**Formation energy and volume per atom of crystals of space group Cmc2_1 that contain antimony**

The numbers in this table are calculated, not measured: formation energy and volume per atom for 8 crystals of space group Cmc2_1 that contain antimony, from PBE runs in VASP. The column for mean atomic mass is just taken from the formula, no calculation involved.

| crystal | mean atomic mass (u) | formation energy (eV/atom) | volume per atom (Å³) |
|---|---|---|---|
| GaIn2Sb3 | 111 | -0.12 | 34.2 |
| K3SbS4 | 46 | -0.89 | 30.8 |
| InCdAgSb2 | 116 | 0.05 | 26.3 |
| FePd3Pb2Sb2 | 129 | -0.14 | 21.1 |
| TlNi2Sb | 111 | 0.07 | 17.4 |
| LaSbO4 | 54 | -2.36 | 14.1 |
| SiSb2O5 | 44 | -1.83 | 14.0 |
| Co7Sb2P5 | 58 | -0.40 | 13.3 |

The formation energy of TlNi2Sb is highest in the table at 0.07 eV/atom, while that of LaSbO4 is lowest at -2.36 eV/atom. Formation energy and mean atomic mass tend to go up together here: where the formation energy is higher, the mean atomic mass is mostly higher as well. Not every pair follows it. For TlNi2Sb the formation energy is 0.07 eV/atom and for FePd3Pb2Sb2 it is -0.14 eV/atom, but the mean atomic mass of TlNi2Sb (111 u) is lower than that of FePd3Pb2Sb2 (129 u).